The table lists the density of states near the Fermi level and distance to the site's neighbours of 12 point defects in crystals that contain titanium, as calculated with r2SCAN in VASP.

```
crystal     crystal structure                                                               defect  DOS within 0.4 eV of the Fermi level (states/eV per atom)  mean distance to neighbours (Å)
LaTi3Si4                   Pm                                                               25% Sb                                                        0.6                           2.9104
TiAl3                    C2/m                                           Sc-doped, cell of 24 atoms                                                        0.6                           2.8971
Ti2AlN               P6_3/mmc                                                               25% Ga                                                        0.4                           2.8769
Ti                        hcp                                           Ir-doped, cell of 36 atoms                                                        1.2                           2.8615
TiAlAs                   Fdd2  Ta-doped, +2.4% biaxial strain in the (001) plane, cell of 24 atoms                                                        0.3                           2.8358
YTi2Ga4                I4/mmm                                                               25% Si                                                        0.6                           2.7511
Ti2SiGe                  Pmma                                                             12.5% Sb                                                        0.5                           2.7306
Ti2SbP               P6_3/mmc                                           Ge-doped, cell of 32 atoms                                                        0.5                           2.7140
Hf2Ti2AlN3           P6_3/mmc                                                             5.56% As                                                        0.3                           2.4789
Ti4WC5                   R-3m                                                                 5% S                                                        0.3                           2.3174
Ti2CN                I4_1/amd                                            O-doped, cell of 32 atoms                                                        0.3                           2.2086
TiVO4                 P-42_1m                                           Ta-doped, cell of 24 atoms                                                        0.2                           1.9789
```

Among the crystals listed, LaTi3Si4 with 25% Sb has the largest distance to the site's neighbours, at 2.9104 Å, and Ta-doped TiVO4 the smallest, at 1.9789 Å. Crystals with a higher density of states near the Fermi level tend to have a larger distance to the site's neighbours as well. One departure is seen for YTi2Ga4 with 25% Si, whose density of states near the Fermi level of 0.6 states/eV per atom is higher than the 0.4 states/eV per atom of Ti2AlN with 25% Ga, while its distance to the site's neighbours of 2.7511 Å is smaller than the 2.8769 Å of Ti2AlN with 25% Ga. Likewise, Ge-doped Ti2SbP is found to have a higher density of states near the Fermi level than Ta-doped TiAlAs, 0.5 states/eV per atom as opposed to 0.3 states/eV per atom, while its distance to the site's neighbours is nevertheless smaller, with 2.7140 Å for Ge-doped Ti2SbP and 2.8358 Å for Ta-doped TiAlAs.